Below are elastic constant C13 and longitudinal speed of sound for 11 crystals of space group P-4m2. They come from calculations with PET-OMAD-S, carried out in UPET 0.3.1.

| crystal | C13 (GPa) | longitudinal speed of sound (km/s) |
|---|---|---|
| In3CuSb2Te2 | 37 | 3.5 |
| GaAlSb2 | 35 | 4.2 |
| Ga2SbAs | 39 | 4.2 |
| GaAlAs2 | 49 | 5.0 |
| SiGe3 | 49 | 5.2 |
| LuZnAlC2 | 43 | 5.7 |
| InBP2 | 65 | 6.3 |
| GaAlP2 | 61 | 6.5 |
| GaAlN2 | 146 | 8.4 |
| ScAlN2 | 138 | 8.6 |
| SiC3 | 132 | 13.3 |

- There is a tendency for longitudinal speed of sound and elastic constant C13 to go up together, with some exceptions.
- Compare SiC3 and GaAlN2: longitudinal speed of sound 13.3 km/s and 8.4 km/s, elastic constant C13 132 GPa and 146 GPa. Here the crystal with the higher longitudinal speed of sound has the lower elastic constant C13, against the trend.
- Taking the 3 crystals that contain antimony separately, their mean elastic constant C13 comes to 37 GPa, while the others average 85 GPa.